# Computed maximum shift of a host atom, defect formation energy and outward shift of the neighbours in point defects in crystals that contain germanium

The following 7 point defects in crystals that contain germanium are listed with their maximum shift of a host atom, defect formation energy and outward shift of the neighbours, as calculated with SevenNet-l3i5 in the program SevenNet 0.13.0.

| crystal | crystal structure | defect | max. shift of a host atom (Å) | defect formation energy (eV) | mean outward shift of neighbours (Å) |
|---|---|---|---|---|---|
| SiGe2 | Imm2 | Si-on-Ge antisite (next to 4 Ge), cell of 30 atoms | 0.05 | 0.1 | -0.1 |
| SiGeSn2O8 | Cmm2 | Si-on-Ge antisite, cell of 48 atoms | 0.10 | -2.4 | -0.1 |
| Ge5Sn | Cm | Sn-on-Ge antisite (site 10 of 10), cell of 36 atoms | 0.15 | -0.1 | 0.1 |
| CoPt3Si2Ge2 | Pm | Pt-on-Co antisite, cell of 32 atoms | 0.18 | -0.4 | 0.1 |
| GeSiC2 | R3m | Ge-on-C antisite (next to 1 Ge and 3 Si), cell of 28 atoms | 0.35 | 2.4 | 0.3 |
| Si3Ge11 | Cm | Ge vacancy (site 1 of 11), cell of 41 atoms | 0.40 | 2.1 | -0.4 |
| Ge3PbO8 | Immm | Ge vacancy (site 2 of 2), cell of 23 atoms | 0.42 | 10.1 | 0.1 |

Crystals with a higher defect formation energy tend to have a larger maximum shift of a host atom as well. The Si-on-Ge antisite in SiGe2 and the Pt-on-Co antisite in CoPt3Si2Ge2 go against this tendency. The defect formation energy of the Si-on-Ge antisite in SiGe2 is higher (0.1 eV against -0.4 eV), while its maximum shift of a host atom is smaller: 0.05 Å against 0.18 Å. Of the crystals in the table, the Ge vacancy in Ge3PbO8 has the largest maximum shift of a host atom at 0.42 Å, and the Si-on-Ge antisite in SiGe2 has the smallest, at 0.05 Å.

The defects are neutral, and their energies are for atoms exchanged with the pure elements.